### Selected films that contain magnesium and their calculated minimum direct gap, electron affinity and ionisation energy

The table below lists the minimum direct gap, electron affinity and ionisation energy of 8 films that contain magnesium. All values were calculated with HSE06+D3(BJ) in VASP. The calculations rest on crystal structures obtained beforehand by relaxation with PBEsol.

| crystal | crystal structure | film | minimum direct gap (eV) | electron affinity (eV) | ionisation energy (eV) |
|---|---|---|---|---|---|
| MgF2(001) | rutile | 7.6 Å | 8.0 | 1.516 | 9.5 |
| MgO(11-20) | wurtzite | 9.9 Å | 4.6 | 2.145 | 6.8 |
| MgZn3SeS3(010) | Cm | 9.7 Å | 3.7 | 3.044 | 6.8 |
| Mg4TeSe3(010) | Cm | 8.6 Å | 3.6 | 3.146 | 6.7 |
| MgZn2O3(10-10) | – | 10 Å, Zn at the surface | 1.1 | 4.954 | 6.0 |
| MgGeN2(11-20) | P3m1 | 9.6 Å | 2.0 | 3.648 | 5.6 |
| MgSnO2(010) | P2_1/m | 7.0 Å | 2.7 | 2.491 | 5.2 |
| Mg2Ge(111) | antifluorite | 18.4 Å | 1.4 | 2.709 | 3.5 |

Crystals with a larger minimum direct gap generally have a higher ionisation energy as well, although the relation is not strict. MgSnO2(010) and MgZn2O3(10-10) do not follow the tendency. The minimum direct gap is 2.7 eV for MgSnO2(010) and 1.1 eV for MgZn2O3(10-10), so larger for MgSnO2(010), while the ionisation energy of MgSnO2(010) (5.2 eV) is lower than that of MgZn2O3(10-10) (6.0 eV).